### Calculated formation energy and mean nearest-neighbour distance of crystals of space group Cm that contain tungsten

Here we look at 7 crystals of space group Cm that contain tungsten. For each one, PBE calculations in Quantum ESPRESSO gave the formation energy and mean nearest-neighbour distance shown in the table. Some of these crystals exist only on paper, and calculations like these do not show which of them can be made.

\begin{tabular}{lrr}
\hline
crystal & formation energy (eV/atom) & mean nearest-neighbour distance (Å) \\
\hline
TaNb5W6 & -0.05 & 2.762 \\
NbW2Mo2 & -0.06 & 2.736 \\
W2MoSi5Ge & -0.31 & 2.607 \\
W3Mo5N8 & -0.35 & 2.163 \\
Cr2WMoN4 & -0.38 & 2.073 \\
Hf2Ta3WC6 & -0.63 & 2.232 \\
HfWN & -0.76 & 2.131 \\
\hline
\end{tabular}

There is a clear tendency in the table. Crystals whose formation energy is higher usually have a mean nearest-neighbour distance that is larger. Hf2Ta3WC6 and W3Mo5N8 break the rule: W3Mo5N8 has a higher formation energy (-0.35 eV/atom against -0.63 eV/atom) and still a smaller mean nearest-neighbour distance (2.163 Å against 2.232 Å). Start with the extremes: the formation energy is highest for TaNb5W6, at -0.05 eV/atom, and lowest for HfWN, at -0.76 eV/atom.